Using GPAW 26.7.0 with GLLB-SC, the minimum direct gaps of 7 crystals that contain selenium were calculated, and they are listed in the following table. Before these calculations, the structures were relaxed with a different method, r2SCAN. The mean atomic mass was not calculated with the method above. It follows from the chemical formula.

```
crystal             mean atomic mass (u)  minimum direct gap (eV)
Mg2Cd2Te3Se (Fmm2)                  91.9                      2.6
MgZn2Se3 (P3m1)                     65.3                      2.7
Sr3SeS2 (P-3m1)                     67.7                      5.1
Mg2SeS (R-3m)                       39.9                      4.9
Mg2TeSe (P3m1)                      63.8                      3.7
ZnBeCdSe3 (P3m1)                    70.6                      2.1
Mg2SeS (P3m1)                       39.9                      5.3
```

The minimum direct gap ranges from 2.1 eV for ZnBeCdSe3 to 5.3 eV for Mg2SeS (P3m1). As a tendency, the mean atomic mass decreases as the minimum direct gap increases, so crystals with a larger minimum direct gap mostly show a lower mean atomic mass. The tendency does not hold for Sr3SeS2 and Mg2TeSe. Although the minimum direct gap of Sr3SeS2 is larger (5.1 eV against 3.7 eV), its mean atomic mass is higher (67.7 u against 63.8 u). For the 3 crystals that contain sulfur, the mean minimum direct gap comes to 5.1 eV. The remaining crystals have a mean of 2.8 eV.